The table gives maximum shift of a host atom and outward shift of the neighbours for 11 point defects in crystals that contain iodine, calculated with PET-OMat-S in UPET.

```
crystal	crystal structure	defect	max. shift of a host atom (Å)	mean outward shift of neighbours (Å)
La2Ir2I	P6_3/mmc	Ir-on-I antisite, cell of 30 atoms	0.4	-0.33
SbTe2I	Pmma	I vacancy, cell of 31 atoms	0.3	-0.10
Cs2HfI6	Fm-3m	Hf vacancy, cell of 35 atoms	1.8	-0.04
Hg3AsSe3SI	P6_3mc	Se-on-Hg antisite, cell of 36 atoms	1.0	-0.01
Li4I2O	–	I vacancy, sheet, cell of 27 atoms	0.1	0.01
Nb3C2I	P-3m1	I-on-Nb antisite (6-fold site), cell of 24 atoms	0.0	0.02
CsGeI3	R3m	Cs vacancy, cell of 44 atoms	0.2	0.10
Li4PbSe2I2	P4/mmm	Pb-on-I antisite (8-fold site), cell of 36 atoms	0.1	0.10
CsI	CsCl type	I vacancy, cell of 31 atoms	0.2	0.14
CsKIBr	Pmm2	Br vacancy, +1% biaxial strain in the (100) plane, cell of 31 atoms	0.6	0.23
Mg2AsI	P3m1	Mg vacancy (4-fold site), −0.75% biaxial strain in the (0001) plane, cell of 35 atoms	0.5	0.51
```

There is no clear relation between the maximum shift of a host atom and the outward shift of the neighbours in this table. The smallest outward shift of the neighbours is that of the Ir-on-I antisite in La2Ir2I, -0.33 Å. The largest is that of the Mg vacancy in Mg2AsI, 0.51 Å.